The following table holds calculated values. It gives the minimum direct gaps for 9 crystals that contain zinc. The calculations used HSE12s in the unnamed code. All structures had already been relaxed with r2SCAN. This is a different method from the one used for the values. The mean atomic mass is not a result of the calculations. It follows from the formula of each crystal.

```
crystal    structure  mean atomic mass (u)  minimum direct gap (eV)
ZnAs            Pbca                 70.15                      1.5
Zn5Cd2Te7        R3m                103.21                      1.9
Zn5Cd2Se7        R3m                 78.89                      1.9
Zn5Cd2S7         R3m                 55.44                      2.7
CdZnS2         I-42d                 60.48                      2.7
ZnS              R3m                 48.72                      3.6
MgZnS2         I-42d                 38.45                      4.1
ZnGeO3           R3c                 37.20                      4.2
ZnBeS2         I-42d                 34.63                      4.2
```

Crystals with a higher mean atomic mass mostly have a smaller minimum direct gap. Compare Zn5Cd2Te7 with ZnAs. The mean atomic mass is higher for Zn5Cd2Te7 (103.21 u against 70.15 u). The minimum direct gap is larger for Zn5Cd2Te7 (1.9 eV against 1.5 eV). This runs against the tendency. The 4 crystals that contain cadmium have a mean minimum direct gap of 2.3 eV. The remaining crystals have a mean of 3.5 eV.